# Calculated mean nearest-neighbour distance and density of crystals of space group R3

For 10 crystals of space group R3, we report the mean nearest-neighbour distance and density as obtained from calculations with AM05, run in VASP. The mean atomic mass listed here follows from the formula and is therefore independent of the calculations.

```
crystal	mean nearest-neighbour distance (Å)	mean atomic mass (u)	density (g/cm³)
Os4GeSn3	2.56	149	14.984
ScFeBi2O6	2.06	61	7.819
LaAlGa2O6	1.97	40	6.165
YAlIn2O6	2.01	44	6.093
Li2TaNbO6	1.94	38	5.949
NaNb2CuO6	1.95	37	5.375
ScAlGa2O6	1.93	31	5.144
NaLiNb2O6	1.95	31	4.521
SrSiSb	2.76	79	4.485
NaNb2HO6	1.77	31	4.236
```

Of all entries, SrSiSb has the largest mean nearest-neighbour distance, at 2.76 Å, while NaNb2HO6 has the smallest mean nearest-neighbour distance, at 1.77 Å. Looking at the mean nearest-neighbour distance and the mean atomic mass side by side, the two tend to increase together: a larger mean nearest-neighbour distance mostly comes with a higher mean atomic mass. One departure from this trend is NaLiNb2O6: its mean nearest-neighbour distance of 1.95 Å is larger than that of Li2TaNbO6 (1.94 Å), yet its mean atomic mass, 31 u, is lower than the 38 u of Li2TaNbO6.